The table below lists the maximum zone-centre phonon frequency without LO shift, density, estimated Vickers hardness and Poisson's ratio of 8 crystals that contain indium, as calculated with MACE-MPA-0+D3(BJ) in MACE 0.3.16.

```
crystal	max. phonon at Γ, no LO shift (cm⁻¹)	density (g/cm³)	estimated Vickers hardness (GPa)	Poisson's ratio
AlIn5P2N4 (Cm)	607	5.780	5	0.348
In2BP3 (Imm2)	563	4.577	4	0.346
In5AsP4 (I-4m2)	329	4.851	4	0.330
GaIn3As2P2 (P-4m2)	329	5.050	4	0.326
AlIn2AsP2 (P3m1)	373	4.432	4	0.324
AlGaInAs3 (P3m1)	349	4.911	4	0.321
Ga3In2As5 (Cm)	253	5.369	4	0.318
AlGaInSb3 (P3m1)	300	5.210	3	0.314
```

On the whole, Poisson's ratio and maximum zone-centre phonon frequency without LO shift move in the same direction across the table, although individual crystals depart from this. In5AsP4 and AlIn2AsP2 form an exception: the higher Poisson's ratio belongs to In5AsP4 (0.330, compared with 0.324), whereas its maximum zone-centre phonon frequency without LO shift (329 cm⁻¹) is lower than that of AlIn2AsP2 (373 cm⁻¹). Taking separately the 5 crystals that contain arsenic, one obtains a mean maximum zone-centre phonon frequency without LO shift of 327 cm⁻¹. The other crystals give a mean of 490 cm⁻¹. It remains outside the scope of such calculations to show whether all these crystals can be made, and some are known only on paper.